### Crystals with the cubic Laves structure and their calculated densities of states near the Fermi level

The table below lists the densities of states near the Fermi level of 8 crystals with the cubic Laves structure, as calculated with PBE in SIESTA 5.4.2. All structures entered the calculations in the form obtained from an earlier relaxation with PBEsol. The column of mean atomic masses is derived from the formulas and not from the calculations.

| crystal | mean atomic mass (u) | DOS within 0.2 eV of the Fermi level (states/eV per atom) |
|---|---|---|
| ZrV2 | 64.37 | 1.89 |
| ZrCo2 | 69.70 | 1.23 |
| ZrMn2 | 67.03 | 1.04 |
| SrIr2 | 157.35 | 1.02 |
| CaIr2 | 141.51 | 0.96 |
| ZrIr2 | 158.55 | 0.94 |
| ZrMo2 | 94.37 | 0.56 |
| LaPt2 | 176.36 | 0.37 |

Among these crystals, ZrV2 has the highest density of states near the Fermi level and LaPt2 the lowest. A general tendency may be observed here: the higher the density of states near the Fermi level, the lower, as a rule, the mean atomic mass. Consider, as a counterexample, SrIr2 and ZrMo2. The density of states near the Fermi level is 1.02 states/eV per atom for SrIr2 and 0.56 states/eV per atom for ZrMo2, whereas the mean atomic mass is 157.35 u and 94.37 u, so the mean atomic mass of SrIr2 is higher despite its higher density of states near the Fermi level. The density of states near the Fermi level hardly distinguishes ZrMn2 (1.04 states/eV per atom) from SrIr2 (1.02 states/eV per atom). The mean atomic mass, however, does: 67.03 u for ZrMn2, 157.35 u for SrIr2.